We calculated density and volume per atom for 7 crystals of four elements. The method was SevenNet-l3i5, and the program was SevenNet. The formula of each crystal fixes its mean atomic mass. The calculations play no part in it.

```
crystal     structure  density (g/cm³)  mean atomic mass (u)  volume per atom (Å³)
HfNb3Se5O3       Pmm2              6.1                    75                 20.42
BaCa2AsP         P4mm              2.9                    65                 37.23
SrCaPBr        P4/mmm              3.5                    60                 28.68
La2ZrNiO6      P4/mmm              6.5                    52                 13.41
Nd2AlGaO6         R-3              7.0                    48                 11.36
MgZn2Cd2O5         Cm              5.4                    46                 14.03
MgZnCdO3           Cm              5.0                    42                 13.73
```

The highest density belongs to Nd2AlGaO6. The lowest belongs to BaCa2AsP. The volume per atom and the density tend to move in opposite directions. The tendency does not hold for HfNb3Se5O3 and MgZnCdO3. HfNb3Se5O3 has a larger volume per atom (20.42 Å³ vs. 13.73 Å³). Its density is nonetheless higher (6.1 g/cm³ vs. 5.0 g/cm³). HfNb3Se5O3 takes up more room per atom than MgZnCdO3. It is still denser. Its atoms weigh 75 u on average, compared with 42 u for MgZnCdO3, and that explains the higher density. Calculations of this kind do not show whether all of these crystals can be made. Some exist only on paper.